Basal-plane product of resistivity and mean free path and Young's modulus calculated for crystals that contain niobium

For each of 12 crystals that contain niobium, the following table gives the basal-plane product of resistivity and mean free path and Young's modulus as calculated with r2SCAN in the unnamed code.

```
crystal           basal-plane product of resistivity and mean free path (×10⁻¹⁶ Ω m²)  Young's modulus (GPa)
Nb2Mo (P-3m1)                                                                     5.5                 150.21
HfNbGe2 (P4/mmm)                                                                 14.5                 159.71
NbMoN (P3m1)                                                                      7.2                 227.62
NbAs (WC type)                                                                   66.5                 258.87
HfNbN (P3m1)                                                                     32.6                 310.77
NbW4 (R-3m)                                                                       9.8                 352.64
NbIrRu2 (P4/mmm)                                                                  5.8                 407.88
Hf2NbCN2 (P3m1)                                                                   7.9                 446.06
NbMoCN (P3m1)                                                                    20.9                 495.21
TaNb2C3 (P-3m1)                                                                   8.1                 537.36
TaNbN2 (P-3m1)                                                                   16.1                 553.57
Ta2NbC3 (I4/mmm)                                                                  6.8                 574.18
```

Within this set, the Young's modulus does not follow the basal-plane product of resistivity and mean free path in any obvious way. Among these crystals, NbAs has the largest basal-plane product of resistivity and mean free path, 66.5 ×10⁻¹⁶ Ω m², and Nb2Mo the smallest basal-plane product of resistivity and mean free path, 5.5 ×10⁻¹⁶ Ω m².